## Computed substitution energy and density of states near the Fermi level of point defects in crystals that contain tantalum

The table below contains 12 point defects in crystals that contain tantalum. For each of them it gives the substitution energy and density of states near the Fermi level, which were calculated with PBE+D3(BJ) using VASP.

| crystal | crystal structure | defect | substitution energy (eV) | DOS within 0.4 eV of the Fermi level (states/eV per atom) |
|---|---|---|---|---|
| TaPtSeS3 | P3m1 | N-doped, cell of 24 atoms | 3.1 | 0.360 |
| TaWMo2Se8 | Pmm2 | I-doped, cell of 24 atoms | 0.8 | 0.248 |
| TaWS4 | P-6m2 | V-doped, +1% biaxial strain in the (0001) plane, cell of 24 atoms | 0.6 | 0.306 |
| TaVS4 | P-6m2 | Sb-doped, cell of 24 atoms | 4.7 | 0.477 |
| TaMoTeSe3 | P3m1 | Bi-doped, cell of 24 atoms | 0.5 | 0.362 |
| TaMo3S8 | P-6m2 | Re-doped, cell of 36 atoms | 1.5 | 0.290 |
| HfTaTe2Se2 | Pm | S-doped, cell of 24 atoms | -0.5 | 0.446 |
| TaMoS4 | P-6m2 | W-doped, +1% biaxial strain in the (0001) plane, cell of 24 atoms | 0.1 | 0.334 |
| Ta2CS2 | R-3m | Bi-doped, cell of 35 atoms | 2.1 | 0.265 |
| Ta2W2TeSe7 | P3m1 | Br-doped, cell of 36 atoms | 0.8 | 0.433 |
| TaMoSe3S | P3m1 | As-doped, cell of 24 atoms | 1.3 | 0.480 |
| TaW2MoS8 | P-6m2 | N-doped, cell of 36 atoms | 1.4 | 0.188 |

The substitution energy ranges from -0.5 eV for S-doped HfTaTe2Se2 to 4.7 eV for Sb-doped TaVS4. Comparing the density of states near the Fermi level with the substitution energy across the table, no clear pattern appears. The density of states near the Fermi level hardly separates Sb-doped TaVS4 (0.477 states/eV per atom) from As-doped TaMoSe3S (0.480 states/eV per atom), whereas the substitution energy does: 4.7 eV for Sb-doped TaVS4 and 1.3 eV for As-doped TaMoSe3S. The 3 crystals that contain tellurium have a mean substitution energy of 0.3 eV, and the others one of 1.7 eV.

All defects are treated as neutral. Their energies refer to atoms exchanged with the pure elements.